Calculated volume per atom, band gap, effective hole mass and density of crystals that contain silicon

Listed: volume per atom, band gap, effective hole mass and density of 8 crystals that contain silicon. All values were calculated with optB88-vdW in CP2K.

| crystal | structure | volume per atom (Å³) | band gap (eV) | hole mass (mₑ) | density (g/cm³) |
|---|---|---|---|---|---|
| Si7Ge4Sn3 | Cm | 24.561 | 0.3 | 0.086 | 4.1 |
| Si3Ge7 | Cm | 22.893 | 0.4 | 0.061 | 4.3 |
| Si4SnC5 | Cm | 11.509 | 1.2 | 0.627 | 4.2 |
| Zn2SiGeP4 | I-4 | 20.123 | 1.2 | 0.269 | 3.7 |
| Si2GeSnO8 | Imm2 | 9.620 | 2.2 | 1.466 | 5.4 |
| TiSi2O6 | C222 | 15.726 | 4.1 | 2.006 | 2.3 |
| Lu2Si2O7 | C2/m | 12.693 | 4.8 | 2.683 | 6.2 |
| SiO2 | I4_1/amd | 8.751 | 5.9 | 2.505 | 3.8 |

Crystals with a larger band gap mostly have a larger effective hole mass as well. Si3Ge7 and Si7Ge4Sn3 run against this. Si3Ge7 has the larger band gap (0.4 eV against 0.3 eV), but its effective hole mass, 0.061 mₑ, is smaller than the 0.086 mₑ of Si7Ge4Sn3. Band gap: maximum for SiO2 (5.9 eV), minimum for Si7Ge4Sn3 (0.3 eV).